Shear modulus, mean nearest-neighbour distance, elastic constant C44 and elastic constant C11 of crystals of three elements

The table below lists the shear modulus, mean nearest-neighbour distance, elastic constant C44 and elastic constant C11 of 7 crystals of three elements, all calculated with PBEsol in VASP 6.6.1.

```
crystal	shear modulus (GPa)	mean nearest-neighbour distance (Å)	C44 (GPa)	C11 (GPa)
Zn3HgSe4 (P3m1)	22.9	2.4673	19	89
ZnHgS2 (R3m)	22.4	2.3761	21	97
LuIn2Si (P4/mmm)	32.1	2.9842	34	117
Si5GeSn2 (P-42m)	45.9	2.4400	56	117
LiZnN (half-Heusler)	93.0	2.1041	77	291
NbRu2Mo (P4/mmm)	81.3	2.7346	119	332
ZrWC (P3m1)	68.5	2.1795	57	398
```

Crystals with a higher elastic constant C44 mostly have a higher shear modulus as well. With an elastic constant C44 of 21 GPa, ZnHgS2 outranks Zn3HgSe4 at 19 GPa. Its shear modulus, however, comes out lower: 22.4 GPa for ZnHgS2 against 22.9 GPa for Zn3HgSe4. Between Zn3HgSe4, at 19 GPa, and NbRu2Mo, at 119 GPa, lie the elastic constants C44 of all the other crystals.